LDA calculations in FLEUR MaX-R8.1 gave the minimum direct gaps listed here for 6 crystals of space group Pmm2. Before these calculations, the structures had been relaxed with PBEsol. The mean atomic mass came from the formula, not from the calculations.

| crystal | mean atomic mass (u) | minimum direct gap (eV) |
|---|---|---|
| GaIn3AsP3 | 73 | 0.3 |
| Ga4As3P | 67 | 0.6 |
| CaMgAsI | 67 | 1.2 |
| AlInAsP | 62 | 0.9 |
| AlGaAsP | 51 | 1.3 |
| Al4As3P | 45 | 1.3 |

On the whole, a larger minimum direct gap went with a lower mean atomic mass in this table. The comparison of CaMgAsI with AlInAsP ran the other way. With 1.2 eV against 0.9 eV, CaMgAsI had the larger minimum direct gap, yet its mean atomic mass of 67 u was higher than the 62 u of AlInAsP. The 3 crystals that contain aluminium had a mean minimum direct gap of 1.2 eV, the others one of 0.7 eV.